Listed: 11 crystals of three elements, with their band gap, density and formation energy from vdW-DF calculations in SIESTA.

```
crystal            band gap (eV)  density (g/cm³)  formation energy (eV/atom)
NaScO2 (I4_1/amd)          3.494             3.47                       −3.04
YTaO4 (P-4m2)              2.325             7.65                       −3.29
SnSiO4 (C2)                2.229             3.39                       −2.10
SrTiO3 (I4/mcm)            1.836             4.85                       −3.47
Mg8Si3Ge (Pm-3m)           0.408             2.18                       −0.23
NbVN2 (Fdd2)               0.000             6.99                       −1.31
Mn2Cr2C (P4/mmm)           0.000             6.88                        0.12
TiTaW2 (Pmmm)              0.000            14.52                       −0.02
Nb3W4Mo (Cmm2)             0.000            13.36                       −0.02
TaRuW2 (F-43m)             0.000            16.35                       −0.05
TiNbO4 (Pmn2_1)            0.000             4.86                       −3.02
```

Range of the formation energy: from −3.47 eV/atom for SrTiO3 to 0.12 eV/atom for Mn2Cr2C. The formation energy tends to be lower where the band gap is larger.

This does not hold for Mg8Si3Ge and TiNbO4. The band gap of Mg8Si3Ge, 0.408 eV, exceeds the 0.000 eV of TiNbO4, but the formation energy of Mg8Si3Ge is higher: −0.23 eV/atom against −3.02 eV/atom. Mean formation energy: −2.98 eV/atom for the 5 crystals that contain oxygen, −0.25 eV/atom for the rest.